We used CP2K 2026.2 with PBE+D3 to calculate the gap between filled and empty levels and maximum atomic spin moment of 11 point defects in crystals that contain germanium, and the table summarizes what came out. The crystal structures had been relaxed beforehand with PBEsol.

```
crystal,crystal structure,defect,gap between filled and empty levels (eV),max. spin moment of an atom (μB)
K2GeAs2,Ibam,12.5% Se,0.000,0.182
GeP,–,"As-doped, sheet, cell of 36 atoms",0.075,0.202
Rb2GeS3,C2/m,16.7% Br,0.218,0.335
Si2GeN4,Pm,6.25% S,0.396,0.377
Si7Ge5N16,P1,"Sb-doped, cell of 28 atoms",0.284,0.468
Si3Ge3N8,R-3m,12.5% C,0.000,0.527
SiGeSnN4,Cm,"Ge vacancy (6-fold site), cell of 27 atoms",0.000,0.658
Si2GeO6,C2,"Li interstitial, cell of 37 atoms",0.116,0.784
Ge3N4,P6_3/m,"N interstitial, cell of 29 atoms",0.701,0.786
GeTe2O6,P2_1/c,4.17% F,0.771,0.830
GeO2,P4_2/mnm,"P-doped, cell of 24 atoms",0.000,0.943
```

No consistent trend links the gap between filled and empty levels to the maximum atomic spin moment in these data.